### A table of nitrogen-doped crystals that contain carbon with their change in volume per atom, substitution energy and distance to the site's neighbours

Below are the change in volume per atom, substitution energy and distance to the site's neighbours of 12 nitrogen-doped crystals that contain carbon. We calculated them with PET-MAD-S 1.6, using UPET.

\begin{tabular}{lrrrrr}
\hline
crystal & crystal structure & defect & change in volume (\%) & substitution energy (eV) & mean distance to neighbours (Å) \\
\hline
Nb2Si3C5 & P3m1 & N-doped, cell of 40 atoms & -0.53 & -1.995 & 2.017 \\
Ti4AlInC2 & P-6m2 & N-doped, cell of 32 atoms & -0.72 & -1.977 & 2.104 \\
TaNbC & C2/m & N-doped, +1.5\% biaxial strain in the (11-20) plane, cell of 24 atoms & -0.17 & -0.874 & 2.200 \\
TaSiC2 & P3m1 & N-doped, cell of 32 atoms & -0.77 & -1.476 & 2.036 \\
MoSiC2 & P3m1 & N-doped, cell of 48 atoms & -0.40 & -1.628 & 1.992 \\
VC & rock salt & N-doped, cell of 32 atoms & -0.10 & -1.232 & 2.128 \\
V2AlC & P6\_3/mmc & N-doped, cell of 32 atoms & -0.48 & -1.261 & 2.003 \\
Zr3NbC4 & R-3m & N-doped, cell of 32 atoms & -0.55 & -2.312 & 2.342 \\
Ti3AlC & Pm-3m & N-doped, cell of 35 atoms & -0.47 & -1.866 & 2.078 \\
SiC & I4/mmm & N-doped, +2\% biaxial strain in the (001) plane, cell of 32 atoms & 0.01 & -1.464 & 2.073 \\
TaC & zinc blende & N-doped, cell of 32 atoms & -0.42 & -1.495 & 2.078 \\
ZrTa5C6 & P-3m1 & N-doped, cell of 48 atoms & -0.22 & -1.473 & 2.309 \\
\hline
\end{tabular}

Crystals with a larger change in volume per atom tend to have a higher substitution energy as well. The rule is not strict. N-doped Nb2Si3C5 and N-doped TaSiC2 break the pattern. With -0.53 % against -0.77 %, N-doped Nb2Si3C5 has the larger change in volume per atom. Its substitution energy of -1.995 eV is lower than the -1.476 eV of N-doped TaSiC2. Of all the crystals here, N-doped TaNbC has the highest substitution energy: -0.874 eV. At the other end sits N-doped Zr3NbC4, with -2.312 eV.

These are neutral defects. The pure elements serve as the source and sink of atoms for their energies.